### Calculated elastic constant C11, bulk modulus, longitudinal speed of sound and mean nearest-neighbour distance of crystals of space group P-43m

For 11 crystals of space group P-43m, the table gives elastic constant C11, bulk modulus, longitudinal speed of sound and mean nearest-neighbour distance as calculated with PET-OMAD-S in UPET 0.3.1.

```
crystal   C11 (GPa)  bulk modulus (GPa)  longitudinal speed of sound (km/s)  mean nearest-neighbour distance (Å)
Mg4SnN4       227.4               116.3                                7.55                                 2.09
In7CuAu4       88.5                72.5                                2.89                                 2.76
Hg4TeSe3       57.1                47.3                                2.86                                 2.69
Ga3InN4       233.5               165.4                                6.57                                 1.99
SiSn7          60.2                43.5                                3.50                                 2.70
Al3InSb4       72.5                48.5                                4.24                                 2.69
Cs4SnTe4       19.0                 9.4                                1.90                                 3.19
Mg4TiN4       248.5               129.4                                8.77                                 2.07
In7Au4Sn       85.2                67.9                                2.92                                 2.83
In7Au4Sb       88.3                70.2                                2.95                                 2.83
Al4Sb3As       82.5                54.5                                4.79                                 2.56
```

At 3.19 Å, the mean nearest-neighbour distance of Cs4SnTe4 is the largest in the table. At 1.99 Å, that of Ga3InN4 is the smallest. The mean nearest-neighbour distance mostly falls as the longitudinal speed of sound rises: a higher longitudinal speed of sound tends to mean a smaller mean nearest-neighbour distance. In7Au4Sb and Hg4TeSe3 run against this: In7Au4Sb has the higher longitudinal speed of sound (2.95 km/s against 2.86 km/s), yet its mean nearest-neighbour distance is larger (2.83 Å against 2.69 Å).